Results for crystals that contain oxygen: volume per atom and band gap

Calculations with PBE in CP2K gave the volume per atom and band gap of the 8 crystals that contain oxygen listed here.

```
crystal,structure,volume per atom (Å³),band gap (eV)
CaO,rock salt,14.223,3.764
K2O,antifluorite,22.677,1.738
NbPb2BiO6,P4/mmm,15.898,0.000
Nb4P2O,P-6m2,15.966,0.000
BaSrHfRuO6,F-43m,13.633,0.000
Ba2ZnWO6,Fm-3m,13.949,3.081
Ga4SiO8,C2/m,10.986,2.229
TaV2SbO10,P4,13.254,1.171
```

Comparing band gap with volume per atom for these crystals gave no clear tendency in either direction.